On the defect formation energy and maximum shift of a host atom of oxygen vacancies in crystals that contain oxygen

For 11 oxygen vacancies in crystals that contain oxygen, the defect formation energy and maximum shift of a host atom were calculated with PBEsol using Quantum ESPRESSO 7.5, and the results are gathered in the following table.

| crystal | crystal structure | defect | defect formation energy (eV) | max. shift of a host atom (Å) |
|---|---|---|---|---|
| As2O5 | Fdd2 | O vacancy (site 3 of 3), cell of 27 atoms | 2.2 | 0.478 |
| MgZnO2 | R-3m | O vacancy, cell of 27 atoms | 5.1 | 0.240 |
| BaTiO3 | cubic perovskite | O vacancy, cell of 34 atoms | 5.0 | 0.235 |
| ReW2O9 | Cmmm | O vacancy (site 3 of 4), cell of 23 atoms | 4.4 | 0.196 |
| MgZn2O3 | P3m1 | O vacancy (site 3 of 6), cell of 35 atoms | 4.4 | 0.190 |
| PbTiO3 | P4mm | O vacancy (next to 2 Ti), cell of 29 atoms | 4.9 | 0.175 |
| BaSrTi2O6 | P4mm | O vacancy (site 2 of 4), cell of 29 atoms | 5.3 | 0.174 |
| YNbO4 | C2/c | O vacancy (4-fold site), cell of 23 atoms | 5.8 | 0.095 |
| HfO2 | P4_2/nmc | O vacancy, +3% biaxial strain in the (001) plane, cell of 23 atoms | 6.3 | 0.079 |
| BaTi2As2O | P4/mmm | O vacancy, cell of 23 atoms | 5.7 | 0.065 |
| Zr4O | Pm-3m | O vacancy, cell of 39 atoms | 6.3 | 0.026 |

The defect formation energy and the maximum shift of a host atom tend to run in opposite directions here: a higher defect formation energy usually goes together with a smaller maximum shift of a host atom. An exception can be seen in the O vacancy in MgZnO2 compared with the O vacancy in MgZn2O3, since the O vacancy in MgZnO2 has a higher defect formation energy (5.1 eV as opposed to 4.4 eV) but a larger maximum shift of a host atom (0.240 Å as opposed to 0.190 Å). Of all the crystals listed, the O vacancy in As2O5 shows the largest maximum shift of a host atom (0.478 Å), while the smallest maximum shift of a host atom belongs to the O vacancy in Zr4O (0.026 Å).

All defects are treated as neutral, with their energies given for the exchange of atoms with the pure elements.